Table of formation energy, density, mean nearest-neighbour distance and band gap for crystals of space group R3m

We ran r2SCAN calculations in the unnamed code for 14 crystals of space group R3m. The table shows the resulting formation energy, density, mean nearest-neighbour distance and band gap.

```
crystal      formation energy (eV/atom)  density (g/cm³)  mean nearest-neighbour distance (Å)  band gap (eV)
FeNiRu2Si8                      -0.2715             5.43                               2.3382          0.000
TiNbMoC2                        -0.6378             7.12                               2.1311          0.000
ZnAlSeN                         -0.7140             4.94                               2.0869          0.000
Ti2Ta5SiC6                      -0.7587            11.13                               2.2248          0.000
HfTaVC2                         -0.6874            11.56                               2.1587          0.000
Ga7Sb6P                         -0.2356             5.37                               2.5875          0.000
Ga2In3As3P2                     -0.3773             5.10                               2.4970          0.289
ZnInTlO4                        -1.3401             7.82                               2.0753          0.366
AlIn4As2P3                      -0.4195             4.71                               2.5196          0.832
ZnGaTlO4                        -1.4777             7.83                               1.9950          0.865
Sn4Se3S5                        -0.4753             4.82                               2.6139          0.966
Mg2Cd3Te5                       -0.7633             4.90                               2.8184          1.599
Mg3AlGaO6                       -2.6986             3.72                               1.9359          3.780
LiCSN                           -0.4520             1.32                               1.4757          4.770
```

In this table, the band gap tends to drop as the density rises. The tendency does not hold for ZnGaTlO4 compared with ZnAlSeN. ZnGaTlO4 has the higher density, 7.83 g/cm³ against 4.94 g/cm³. Its band gap of 0.865 eV is still larger than the 0.000 eV of ZnAlSeN.